# Table of mean nearest-neighbour distance, density and bulk modulus for crystals that contain lead

Below are mean nearest-neighbour distance, density and bulk modulus of 12 crystals that contain lead. All values were calculated with SevenNet-l3i5 in SevenNet 0.13.0.

<table>
<tr><th>crystal</th><th>mean nearest-neighbour distance (Å)</th><th>density (g/cm³)</th><th>bulk modulus (GPa)</th></tr>
<tr><td>Si7PbC8 (P3m1)</td><td>1.9181</td><td>4.571</td><td>198</td></tr>
<tr><td>TaRuPb2O6 (Fm-3m)</td><td>2.1778</td><td>9.959</td><td>177</td></tr>
<tr><td>NbAlPb2O6 (P4/mmm)</td><td>2.1123</td><td>8.245</td><td>165</td></tr>
<tr><td>SiGePb2O8 (C2/m)</td><td>1.8841</td><td>7.658</td><td>147</td></tr>
<tr><td>ZrNbPb2O6 (R3m)</td><td>2.1434</td><td>7.899</td><td>124</td></tr>
<tr><td>LiRePb2O6 (Fm-3m)</td><td>2.1124</td><td>9.029</td><td>78</td></tr>
<tr><td>ErZnPb (half-Heusler)</td><td>2.8770</td><td>9.960</td><td>65</td></tr>
<tr><td>Pb2SeS (R-3m)</td><td>3.0387</td><td>7.631</td><td>48</td></tr>
<tr><td>Ge4Sn5Pb (R3m)</td><td>2.6895</td><td>5.755</td><td>43</td></tr>
<tr><td>CaPb3 (Cu3Au type)</td><td>3.5200</td><td>8.907</td><td>35</td></tr>
<tr><td>Li4Mg2SnPb (R-3m)</td><td>2.8939</td><td>4.353</td><td>35</td></tr>
<tr><td>KPbCl3 (cubic perovskite)</td><td>3.0842</td><td>3.168</td><td>21</td></tr>
</table>

Mean nearest-neighbour distance tends to be smaller where bulk modulus is higher. TaRuPb2O6 and SiGePb2O8 go against this: TaRuPb2O6 has the higher bulk modulus (177 GPa against 147 GPa) but the larger mean nearest-neighbour distance (2.1778 Å against 1.8841 Å).